For 14 crystals of space group C2/m, the densities of states near the Fermi level were computed with VASP using LDA. The values are collected in the table below. Relaxation of the crystal structures had been carried out with PBE+D3(BJ) before the present calculations. The mean atomic mass is not a calculated result. It follows directly from the chemical formula. Not all of these crystals need exist outside of calculation. Results of this kind leave open whether they can be made.

| crystal | DOS within 0.2 eV of the Fermi level (states/eV per atom) | mean atomic mass (u) |
|---|---|---|
| Sc2Bi2As3I3 | 0.182 | 111 |
| TiTaSe2S2 | 0.434 | 75 |
| PtSnSe4 | 0.156 | 105 |
| HfSnS4 | 0.105 | 71 |
| VPtTe4 | 0.616 | 126 |
| NbSnS4 | 0.405 | 57 |
| HfSnSe2S2 | 0.187 | 87 |
| HfTeS | 0.172 | 113 |
| HfSnSe4 | 0.256 | 102 |
| ZrSnS4 | 0.124 | 56 |
| GaSbTeSe2 | 0.324 | 95 |
| VSn2S6 | 0.458 | 53 |
| GaSbTe3 | 0.377 | 115 |
| PtSnSe2S2 | 0.072 | 89 |

Within this set, VPtTe4 shows the highest density of states near the Fermi level and PtSnSe2S2 the lowest. The density of states near the Fermi level gives little indication of the mean atomic mass here.